Defect formation energy, outward shift of the neighbours and maximum shift of a host atom for a set of point defects in crystals that contain aluminium

Each of the 9 point defects in crystals that contain aluminium in the table was calculated with PBEsol using CP2K 2026.2, and the columns give their defect formation energy, outward shift of the neighbours and maximum shift of a host atom.

```
crystal,crystal structure,defect,defect formation energy (eV),mean outward shift of neighbours (Å),max. shift of a host atom (Å)
Al2GaAs3,I-4m2,"Al-on-Ga antisite, cell of 30 atoms",-0.257,0.00,0.003
Al4CuRu,P4/mmm,"Cu-on-Ru antisite, cell of 24 atoms",1.404,0.00,0.023
Zr4AlInN2,P-6m2,"Al-on-In antisite, −2% biaxial strain in the (0001) plane, cell of 32 atoms",0.032,-0.01,0.025
AlRu,CsCl type,"Al-on-Ru antisite, cell of 32 atoms",-1.005,0.10,0.105
CaAl2,cubic Laves,"Ca-on-Al antisite, cell of 24 atoms",2.434,0.12,0.123
LiAlBr4,Cmmm,"Li vacancy, cell of 47 atoms",3.410,-0.07,0.149
Al3Ga2InAs6,Cm,"In-on-Al antisite (site 3 of 3), cell of 24 atoms",0.608,0.12,0.159
AlInP2,P-4m2,"P vacancy (next to 4 In), −1% biaxial strain in the (001) plane, cell of 31 atoms",2.291,-0.25,0.252
Al6GaAs6P,Cm,"Al vacancy (site 6 of 6), cell of 27 atoms",4.083,-0.20,0.302
```

The highest defect formation energy in the table belongs to the Al vacancy in Al6GaAs6P (4.083 eV), the lowest to the Al-on-Ru antisite in AlRu (-1.005 eV). As a rule, though not always, a crystal with a larger maximum shift of a host atom also has a higher defect formation energy. The trend does not hold for the Al-on-Ru antisite in AlRu and the Cu-on-Ru antisite in Al4CuRu. With 0.105 Å, the Al-on-Ru antisite in AlRu has the larger maximum shift of a host atom (against 0.023 Å for the Cu-on-Ru antisite in Al4CuRu), but its defect formation energy is lower: -1.005 eV against 1.404 eV. Another case of this kind is the In-on-Al antisite in Al3Ga2InAs6 compared with the Ca-on-Al antisite in CaAl2. Although the maximum shift of a host atom of the In-on-Al antisite in Al3Ga2InAs6 (0.159 Å) is larger than that of the Ca-on-Al antisite in CaAl2 (0.123 Å), the defect formation energy of the In-on-Al antisite in Al3Ga2InAs6 (0.608 eV) is lower than that of the Ca-on-Al antisite in CaAl2 (2.434 eV).

The defects considered here are neutral, and their energies refer to atoms exchanged with the pure elements.